Computed density and minimum direct gap of crystals of three elements

The table below lists the density and minimum direct gap of 10 crystals of three elements, calculated with PBEsol in VASP 6.6.1. The mean atomic mass listed was obtained from the formula of each crystal.

\begin{tabular}{lrrr}
\hline
crystal & density (g/cm³) & minimum direct gap (eV) & mean atomic mass (u) \\
\hline
Zr3HfSe8 (P-43m) & 6.473 & 0.4 & 90 \\
BiSbS3 (Cc) & 5.893 & 0.9 & 85 \\
LuTaO4 (Cmmm) & 9.254 & 2.6 & 70 \\
AlIn3P4 (R3m) & 4.268 & 1.0 & 62 \\
La3AlO6 (Cm) & 6.283 & 3.1 & 54 \\
Ba3Ti2O7 (Fmm2) & 6.119 & 2.2 & 52 \\
MgZn5S6 (R3) & 3.800 & 2.3 & 45 \\
LaAlO3 (R3m) & 5.298 & 3.5 & 43 \\
MgZn3O4 (Cmmm) & 6.113 & 1.3 & 36 \\
Si3GeO8 (P3m1) & 2.191 & 4.7 & 24 \\
\hline
\end{tabular}

Of all entries, Si3GeO8 had the largest minimum direct gap (4.7 eV) and Zr3HfSe8 the smallest (0.4 eV). As a rule, where the minimum direct gap was larger, the mean atomic mass was lower. La3AlO6 and MgZn3O4 went against this trend. La3AlO6 had the larger minimum direct gap of the two (3.1 eV against 1.3 eV), yet its mean atomic mass was higher: 54 u against 36 u.